**Table of minimum direct gap, mean nearest-neighbour distance and effective hole mass, crystals of space group R-3**

Calculation setup: PBEsol, code VASP. The table gives minimum direct gap, mean nearest-neighbour distance and effective hole mass for 13 crystals of space group R-3. Note on the mass column: it is determined by the formula and involves no calculation.

```
crystal     minimum direct gap (eV)  mean nearest-neighbour distance (Å)  mean atomic mass (u)  hole mass (mₑ)
Li8TiO6                        3.56                                 1.92                  13.3           1.191
Li8PtO6                        2.18                                 1.92                  23.1           2.457
Li16Ta2P8O                     1.89                                 2.33                  27.3           1.147
ScInB2O6                       4.37                                 1.54                  27.7           1.504
TiZnO3                         3.05                                 1.90                  32.2           1.424
Na2MoSnO6                      2.51                                 2.01                  35.7           3.078
ScInB2S6                       1.62                                 1.96                  37.4           0.612
La2YAlO6                       4.34                                 2.05                  49.0           1.394
LaTaSn2O6                      2.47                                 2.11                  65.3           0.666
ScCu3Se3                       0.82                                 2.43                  67.5           0.268
LaScB2Se6                      1.73                                 2.13                  67.9           0.494
BiSbO3                         2.28                                 2.13                  75.7           1.251
InAg6AuS4                      0.70                                 2.55                  90.6           1.485
```

Of all entries, ScInB2O6 has the largest minimum direct gap, at 4.37 eV. InAg6AuS4 has the smallest, at 0.70 eV. Minimum direct gap and mean nearest-neighbour distance run against each other here: a larger minimum direct gap mostly comes with a smaller mean nearest-neighbour distance. Compare BiSbO3 with ScInB2S6: minimum direct gap 2.28 eV against 1.62 eV, so BiSbO3 has the larger minimum direct gap. Its mean nearest-neighbour distance, 2.13 Å, is still larger than the 1.96 Å of ScInB2S6. La2YAlO6 and Li8PtO6 are another exception: La2YAlO6 has the larger minimum direct gap (4.34 eV against 2.18 eV), yet its mean nearest-neighbour distance is larger (2.05 Å against 1.92 Å). The 9 crystals that contain oxygen have a mean minimum direct gap of 2.96 eV, the rest a mean of 1.22 eV.